Calculated quantities: density of states near the Fermi level and work function. Set: 16 films with (100) faces. Method: r2SCAN. Program: VASP. Atomic positions and cell parameters were taken from a preceding PBEsol relaxation.

| crystal | crystal structure | film | DOS within 0.2 eV of the Fermi level (states/eV per atom) | work function (eV) |
|---|---|---|---|---|
| IrWO4(100) | Cmmm | 13.1 Å | 0.44 | 5.88 |
| RhRu5(100) | C2/m | 19.6 Å | 1.11 | 5.17 |
| Al2CoNi(100) | Pmma | 6.1 Å | 0.58 | 4.95 |
| TiNbO4(100) | Cmmm | 9.9 Å | 0.37 | 4.79 |
| Pd2TeSe3(100) | P2_1 | 12.6 Å | 0.43 | 4.75 |
| Ti2SiGe3(100) | C2 | 4.3 Å | 0.67 | 4.50 |
| CuAg2Sn(100) | Pmn2_1 | 4.6 Å | 0.47 | 4.48 |
| NbWSi4(100) | C2/m | 12.0 Å | 0.46 | 4.34 |
| InNi2Bi(100) | Pmn2_1 | 8.1 Å | 0.60 | 4.31 |
| YNiCuSi2(100) | – | 8 Å, Ni at the surface | 0.64 | 4.25 |
| Hf4CdPt(100) | C2/m | 16.9 Å | 0.97 | 4.20 |
| ReMo2(100) | Fmmm | 4.7 Å | 1.22 | 4.02 |
| HfTiSi2(100) | Pmn2_1 | 5.5 Å | 0.45 | 3.96 |
| NbCrC(100) | P4/nmm | 7.7 Å | 0.73 | 3.95 |
| Ti2SiGe(100) | C2/m | 6.5 Å | 0.59 | 3.62 |
| HfH2(100) | I4/mmm | 3.5 Å | 0.46 | 2.99 |

From these data, no systematic connection between work function and density of states near the Fermi level can be stated. Of all entries, ReMo2(100) has the highest density of states near the Fermi level, 1.22 states/eV per atom, and TiNbO4(100) the lowest, 0.37 states/eV per atom. ReMo2(100) and NbCrC(100) have nearly the same work function (4.02 eV and 3.95 eV) but clearly different densities of states near the Fermi level (1.22 states/eV per atom and 0.73 states/eV per atom).